Below are the minimum direct gap, electron affinity and ionisation energy of 6 films with (001) faces. All values come from PBE+D3(BJ) calculations run in CP2K. The crystal structures used here had been relaxed beforehand with PBE.

| crystal | crystal structure | film | minimum direct gap (eV) | electron affinity (eV) | ionisation energy (eV) |
|---|---|---|---|---|---|
| Rb5H4Cl(001) | I4/mmm | 6.2 Å | 2.89 | 0.69 | 3.58 |
| Mg2ZnO3(001) | Immm | 18.1 Å | 1.50 | 2.91 | 4.40 |
| KSbS2(001) | C2/c | 8.9 Å | 1.45 | 3.29 | 4.74 |
| CsGaS2(001) | C2/c | 11.1 Å | 2.63 | 2.58 | 5.20 |
| MgSiO3(001) | C2/m | 16.7 Å | 2.53 | 3.61 | 6.14 |
| MgGeO3(001) | C2/c | 10.3 Å | 2.01 | 4.74 | 6.73 |

For the ionisation energy, the range runs from 3.58 eV for Rb5H4Cl(001) up to 6.73 eV for MgGeO3(001). The electron affinity and the ionisation energy mostly move together here. A crystal with a larger electron affinity usually also has a higher ionisation energy. The trend does not hold for Mg2ZnO3(001) and CsGaS2(001). The electron affinity is 2.91 eV for Mg2ZnO3(001) and 2.58 eV for CsGaS2(001), while the ionisation energy is 4.40 eV for Mg2ZnO3(001), which is lower than the 5.20 eV of CsGaS2(001). If we take only the 3 crystals that contain oxygen, the mean ionisation energy is 5.76 eV. For the rest it is 4.51 eV.